Sheets that contain chlorine: ionisation energy and electron affinity

The table below lists the ionisation energy and electron affinity of 8 sheets that contain chlorine, all calculated with LDA in GPAW. The crystal structures used here had previously been relaxed with PBE+D3(BJ).

| crystal | form | ionisation energy (eV) | electron affinity (eV) |
|---|---|---|---|
| TiRhCl6 | 2 layers | 5.50 | 5.4 |
| MnPbI2Cl2 | 2 layers | 6.02 | 4.5 |
| AlAgCl4 | 3 layers | 6.61 | 3.9 |
| TiNiCl6 | 2 layers | 6.98 | 6.0 |
| CdCl2 | parallel, Cl over Cl | 8.21 | 4.5 |
| MgCdCl4 | 2 layers | 8.24 | 4.4 |
| MgCl2 | single layer | 8.40 | 2.6 |
| YCl3 | single layer | 8.43 | 3.7 |

The highest ionisation energy in the table belongs to YCl3 (8.43 eV), and the lowest to TiRhCl6 (5.50 eV). In general, the ionisation energy falls as the electron affinity rises, though not in every case. One departure concerns TiNiCl6 and MnPbI2Cl2. The electron affinity is 6.0 eV for TiNiCl6 and 4.5 eV for MnPbI2Cl2, while the ionisation energy is 6.98 eV and 6.02 eV respectively, so the ionisation energy of TiNiCl6 is higher despite the larger electron affinity.